Maximum atomic spin moment and gap between filled and empty levels for point defects in crystals that contain tantalum

The maximum atomic spin moment and gap between filled and empty levels of 6 point defects in crystals that contain tantalum in this table come from PBE calculations in CP2K 2026.2. All geometries come from an earlier relaxation with PBEsol.

```
crystal    crystal structure                                             defect  max. spin moment of an atom (μB)  gap between filled and empty levels (eV)
LaLuTa2O8                 C2  La-on-Ta antisite (site 1 of 2), cell of 24 atoms                              0.51                                      0.54
Y2TaNbO8                  C2                       Nb vacancy, cell of 47 atoms                              1.19                                      0.26
Ta2O5                   C2/c                                              10% N                              0.78                                      0.02
Li2TaNbO6                 R3         Li vacancy (site 1 of 2), cell of 39 atoms                              0.10                                      0.00
TaGaCd2P4               Pmm2                         Si-doped, cell of 32 atoms                              0.30                                      0.00
Sc2TaNbO8                 P2                         Cd-doped, cell of 24 atoms                              0.20                                      0.00
```

The maximum atomic spin moment and the gap between filled and empty levels tend to rise together: a larger maximum atomic spin moment mostly comes with a larger gap between filled and empty levels. The trend fails for the Nb vacancy in Y2TaNbO8 against the La-on-Ta antisite in LaLuTa2O8. Maximum atomic spin moment: 1.19 μB and 0.51 μB. Gap between filled and empty levels: 0.26 eV and 0.54 eV. So the Nb vacancy in Y2TaNbO8 has the larger maximum atomic spin moment, yet its gap between filled and empty levels is smaller.